**Band gap, effective hole mass and effective electron mass of crystals that contain lithium**

Calculated values of the band gap, effective hole mass and effective electron mass are reported for 6 crystals that contain lithium. VASP was used throughout, with TPSS as the method. The crystal structures had been relaxed beforehand with PBE. No calculation is involved in the mean atomic mass, which is fixed by the formula of each compound.

<table>
<tr><th>crystal</th><th>mean atomic mass (u)</th><th>band gap (eV)</th><th>hole mass (mₑ)</th><th>electron mass (mₑ)</th></tr>
<tr><td>Li2TaPO6 (R3)</td><td>32</td><td>3.69</td><td>2.6</td><td>1.259</td></tr>
<tr><td>Li2TaNbS6 (R3)</td><td>48</td><td>0.90</td><td>0.7</td><td>0.553</td></tr>
<tr><td>LiLa2RuO6 (P2_1/c)</td><td>48</td><td>0.51</td><td>2.3</td><td>1.493</td></tr>
<tr><td>NaLiAl2O4 (Pc)</td><td>18</td><td>4.19</td><td>3.0</td><td>0.438</td></tr>
<tr><td>Li2TaAsO6 (R3)</td><td>37</td><td>2.83</td><td>2.3</td><td>0.711</td></tr>
<tr><td>Li2TaSbO6 (R3)</td><td>41</td><td>3.11</td><td>2.2</td><td>0.679</td></tr>
</table>

The smallest band gap is obtained for LiLa2RuO6, with 0.51 eV, and the largest for NaLiAl2O4, with 4.19 eV. On the whole, crystals with a higher mean atomic mass are found to have a smaller band gap. An exception is found for Li2TaSbO6 and Li2TaAsO6. The mean atomic mass of Li2TaSbO6 is higher (41 u against 37 u), yet its band gap is larger (3.11 eV against 2.83 eV). No monotonic trend in the band gap is observed down the group in the series Li2TaPO6 3.69 eV, Li2TaAsO6 2.83 eV, Li2TaSbO6 3.11 eV.